The following table gives calculated values for 10 crystals of space group Pm-3m that contain carbon: the Debye temperature and lattice parameter a, obtained with PET-OMAD-S in UPET 0.3.1.

| crystal | elastic Debye temperature (K) | a (Å) |
|---|---|---|
| Lu3PbC | 270.3 | 4.74 |
| ZrNb3C4 | 653.4 | 4.50 |
| Hf3TiC4 | 545.9 | 4.55 |
| Y3PbC | 346.1 | 4.86 |
| TiNb3C4 | 686.1 | 4.42 |
| Ta4C3N | 480.5 | 4.42 |
| Lu3TlC | 281.3 | 4.72 |
| Zr4CN3 | 637.4 | 4.58 |
| HfNb3C4 | 597.0 | 4.49 |
| Ti4C3N | 881.0 | 4.27 |

The highest Debye temperature belongs to Ti4C3N, at 881.0 K. The lowest Debye temperature belongs to Lu3PbC, at 270.3 K. Crystals with a higher Debye temperature tend to have a smaller lattice parameter a, though not without exception. The trend does not hold for Zr4CN3 and Ta4C3N. Although Zr4CN3 has the higher Debye temperature, 637.4 K compared with 480.5 K, its lattice parameter a of 4.58 Å is larger than that of Ta4C3N, 4.42 Å.